The table lists the formation energy, density of states near the Fermi level and volume per atom of 12 crystals that contain indium, calculated with r2SCAN in the unnamed plane-wave code. Unlike the other columns, the mean atomic mass comes from the formula alone.

```
crystal             formation energy (eV/atom)  mean atomic mass (u)  DOS within 0.2 eV of the Fermi level (states/eV per atom)  volume per atom (Å³)
Al3In (Cu3Au type)                        0.18                    49                                                      0.393                  18.5
InAgSn (R3m)                              0.13                   114                                                      0.424                  23.4
V2In (I4/mmm)                            -0.02                    72                                                      0.638                  15.9
In2PN (R3m)                              -0.04                    69                                                      0.095                  20.4
AlIn3PN3 (P3m1)                          -0.26                    56                                                      0.075                  16.4
NaScInHg (P4/nmm)                        -0.31                    96                                                      0.494                  22.5
Zr3AlIn2 (P4/mmm)                        -0.46                    88                                                      0.623                  21.0
Al2InAsN2 (P3m1)                         -0.46                    45                                                      0.098                  15.8
In4Se3S (Pm-3m)                          -0.54                    91                                                      0.477                  24.6
Y4InAgHg2 (R-3m)                         -0.54                   122                                                      0.747                  25.4
La2InNiSb4 (P-4m2)                       -0.73                   117                                                      0.240                  26.4
LaInAs (I4_1md)                          -0.89                   110                                                      0.360                  27.9
```

LaInAs has the largest volume per atom in the table (27.9 Å³), Al2InAsN2 the smallest volume per atom (15.8 Å³). Where the mean atomic mass is higher, the volume per atom is mostly larger as well. V2In is an exception: its mean atomic mass is higher than that of Al3In (72 u against 49 u), yet its volume per atom is smaller (15.9 Å³ against 18.5 Å³). The 4 crystals that contain aluminium have a mean volume per atom of 17.9 Å³, the others one of 23.3 Å³.